The following table summarises defect formation energy and gap between filled and empty levels for 7 point defects in crystals that contain tin. The values were computed in GPAW at the PBE+D3(BJ) level.

```
crystal     crystal structure                                                      defect  defect formation energy (eV)  gap between filled and empty levels (eV)
HfSnSe2S2                P3m1                           Hf interstitial, cell of 25 atoms                        −1.537                                     0.000
TiSn2Se6                P-3m1                                Ti vacancy, cell of 35 atoms                         4.712                                     0.000
SnSe2               CdI2 type                           Cu interstitial, cell of 28 atoms                         0.391                                     0.000
TiSnSeS3                 P3m1                         Se-on-Ti antisite, cell of 24 atoms                         4.408                                     0.221
Sn2SeS3                  P3m1  Se-on-Sn antisite (next to 3 S and 3 Se), cell of 24 atoms                         1.786                                     0.727
ZnSn3O4                  Pmm2           Zn-on-Sn antisite (site 2 of 2), cell of 32 atoms                         0.835                                     0.889
SnPb2I4Br2               P3m1           I-on-Br antisite (next to 3 Sn), cell of 36 atoms                         0.263                                     2.007
```

No consistent tendency linking the gap between filled and empty levels to the defect formation energy is observed in the table.